# Calculated volume per atom and density of crystals of space group I4/mmm

Calculations with PBEsol in the unnamed code yield the volume per atom and density of 13 crystals of space group I4/mmm, which the table collects. Unlike the other columns, the mean atomic mass is taken from the formula, not from the calculations.

```
crystal	volume per atom (Å³)	density (g/cm³)	mean atomic mass (u)
Ca	40.5	1.6	40.1
Mg	22.5	1.8	24.3
TlPd3	16.1	13.5	130.9
Cu3O2	11.4	6.5	44.5
Li	20.2	0.6	6.9
Sr2AlPd2	25.7	5.4	83.0
KFe2Se2	19.8	5.2	61.7
Al3Au	16.2	7.1	69.5
P	14.8	3.5	31.0
AlNi3	11.0	7.7	50.8
Os	13.9	22.7	190.2
SrCo2Ge2	16.9	6.9	70.1
Y	30.9	4.8	88.9
```

The largest volume per atom in the table belongs to Ca, the smallest volume per atom to AlNi3. On the whole, a higher density goes with a smaller volume per atom. TlPd3 and Cu3O2 go against this tendency: TlPd3 has the higher density of the two (13.5 g/cm³ against 6.5 g/cm³), yet its volume per atom, 16.1 Å³, is larger than that of Cu3O2, 11.4 Å³. That TlPd3 is denser than Cu3O2 although its atoms take up more room is explained by mass alone. Its atoms weigh 130.9 u on average, those of Cu3O2 only 44.5 u.